In the following table, 9 crystals that contain calcium are compared by their volume per atom and density, as calculated with PBE in the unnamed code. Values of the mean atomic mass come from the chemical formula alone and are not outputs of the calculations.

```
crystal	volume per atom (Å³)	density (g/cm³)	mean atomic mass (u)
CaPb2F6 (C2/m)	16.6	6.305	63.2
CaIn2As2 (P6_3/mmc)	27.6	5.046	83.9
CaO (CsCl type)	12.6	3.687	28.0
Ca3Ru2Te (P6/mmm)	41.1	3.031	75.0
Ca3Ge (P4/mmm)	32.8	2.439	48.2
Ca2P (antifluorite)	26.5	2.320	37.0
CaB6 (C2/m)	12.1	2.065	15.0
CaSi2N3 (P6/mmm)	18.8	2.041	23.0
Ca7Y (P-4m2)	40.8	1.881	46.2
```

Among these crystals, Ca3Ru2Te shows the largest volume per atom (41.1 Å³), while CaB6 shows the smallest (12.1 Å³). A larger volume per atom tends to go with a higher mean atomic mass, although the relation is not strict. Against this tendency, the mean atomic mass of Ca2P is lower than that of CaPb2F6, 37.0 u as opposed to 63.2 u, even though Ca2P has the larger volume per atom of the two (26.5 Å³ as opposed to 16.6 Å³). Ca7Y likewise departs from the trend. Its volume per atom (40.8 Å³) is larger than that of CaIn2As2 (27.6 Å³), while its mean atomic mass, at 46.2 u, is lower than the 83.9 u of CaIn2As2. Ca3Ru2Te and Ca7Y have nearly the same volume per atom (41.1 Å³ and 40.8 Å³), but their mean atomic mass differs clearly: 75.0 u against 46.2 u.